**Densities of states near the Fermi level for a set of crystals of space group P-62m**

The table lists the densities of states near the Fermi level of 10 crystals of space group P-62m, calculated with revPBE in FLEUR MaX-R8.1. All structures had first been relaxed, using PBEsol. The formula alone fixes the mean atomic mass, so it is not a result of the calculations.

```
crystal,DOS within 0.2 eV of the Fermi level (states/eV per atom),mean atomic mass (u)
ZrRuP,0.63,74.42
TiRuP,0.74,59.97
VN,0.27,32.47
WN,0.81,98.92
RuN,0.94,57.54
HfRuP,0.59,103.51
Sc6NiTe2,1.25,64.85
NbN,0.14,53.46
Pt2Ge,0.22,154.26
TaN,0.09,97.48
```

At 1.25 states/eV per atom, the density of states near the Fermi level of Sc6NiTe2 is the highest in the table. At 0.09 states/eV per atom, that of TaN is the lowest. Here the mean atomic mass says little about the density of states near the Fermi level. The mean atomic mass hardly differs between WN (98.92 u) and TaN (97.48 u), while the density of states near the Fermi level does (0.81 states/eV per atom against 0.09 states/eV per atom).